# Silver-doped crystals that contain palladium, calculated change in volume per atom, density of states near the Fermi level and distance to the site's neighbours

For 7 silver-doped crystals that contain palladium, the change in volume per atom, density of states near the Fermi level and distance to the site's neighbours were calculated with PBE in VASP 6.6.1 and are given in the table.

\begin{tabular}{lrrrrr}
\hline
crystal & crystal structure & defect & change in volume (\%) & DOS within 0.4 eV of the Fermi level (states/eV per atom) & mean distance to neighbours (Å) \\
\hline
Fe6PdPt & P4/mmm & Ag-doped, cell of 32 atoms & 0.27 & 1.072 & 2.6611 \\
Hf2Al3Pd & R-3m & Ag-doped, cell of 24 atoms & 0.73 & 0.780 & 2.6502 \\
PdPb2 & I4/mcm & Ag-doped, cell of 24 atoms & 1.35 & 0.466 & 3.0677 \\
PdPt3Si2 & C222 & Ag-doped, cell of 24 atoms & 1.00 & 0.320 & 2.7530 \\
PdPt3Si4 & Pm & Ag-doped, cell of 32 atoms & 0.85 & 0.285 & 2.7353 \\
SrZrGa4Pd4 & P4mm & Ag-doped, cell of 30 atoms & 0.71 & 0.585 & 2.6926 \\
PdSe2 & Pa-3 & Ag-doped, cell of 24 atoms & 1.86 & 0.558 & 2.7700 \\
\hline
\end{tabular}

The largest change in volume per atom in the table belongs to Ag-doped PdSe2 (1.86 %), the smallest to Ag-doped Fe6PdPt (0.27 %). Crystals with a larger change in volume per atom mostly have a larger distance to the site's neighbours as well. The tendency fails for Ag-doped Hf2Al3Pd and Ag-doped Fe6PdPt. Although Ag-doped Hf2Al3Pd has the larger change in volume per atom (0.73 % against 0.27 %), its distance to the site's neighbours is smaller (2.6502 Å against 2.6611 Å). For the 3 crystals that contain platinum, the mean change in volume per atom is 0.71 %, against 1.16 % for the others.